# A look at elastic constant C33, mean nearest-neighbour distance and maximum zone-centre phonon frequency without LO shift in crystals that contain molybdenum

Here 15 crystals that contain molybdenum are set side by side by their elastic constant C33, mean nearest-neighbour distance and maximum zone-centre phonon frequency without LO shift. Every value was computed with SevenNet-l3i5 using SevenNet.

```
crystal            C33 (GPa)  mean nearest-neighbour distance (Å)  max. phonon at Γ, no LO shift (cm⁻¹)
CrMoCN (P3m1)            928                                 2.06                                855.84
Ta5MoN6 (P-31m)          801                                 2.22                                650.88
Ta2MoN3 (P-6m2)          764                                 2.20                                630.64
TiMoN2 (P4/mmm)          563                                 2.13                                407.66
TiMoCN (R3m)             545                                 2.12                                731.20
WMoO6 (P4/mmm)           542                                 1.93                                929.98
Ta2WMoP4 (P3m1)          464                                 2.49                                403.67
TaMo2C2N (P-3m1)         369                                 2.18                                628.22
ZrNb2Co7Mo3 (R3m)        349                                 2.49                                334.75
Ta3Mo3C2N (P3)           344                                 2.13                                522.41
TiMoN (I4_1md)           302                                 2.07                                572.25
TiCo4Mo (P-6m2)          300                                 2.46                                388.98
ZrMoN2 (R-3m)            284                                 2.25                                426.87
NbVMo (I4mm)             244                                 2.69                                192.88
Mo4SeS7 (R3m)             79                                 2.43                                390.08
```

As a rule, crystals with a higher maximum zone-centre phonon frequency without LO shift here also have a higher elastic constant C33, though the pattern is not without exceptions. Not every crystal follows suit. Although TaMo2C2N exceeds TiMoN2 in maximum zone-centre phonon frequency without LO shift, with 628.22 cm⁻¹ against 407.66 cm⁻¹, its elastic constant C33 of 369 GPa is lower than that of TiMoN2, which is 563 GPa. The highest elastic constant C33 in the table belongs to CrMoCN, at 928 GPa, while Mo4SeS7 sits at the other end with 79 GPa. Among the 9 entries that contain nitrogen, the mean elastic constant C33 is 544 GPa, while for the others it is 330 GPa. Ta2MoN3 and TaMo2C2N are almost identical in maximum zone-centre phonon frequency without LO shift, at 630.64 cm⁻¹ and 628.22 cm⁻¹, yet their elastic constant C33 differs clearly: 764 GPa against 369 GPa.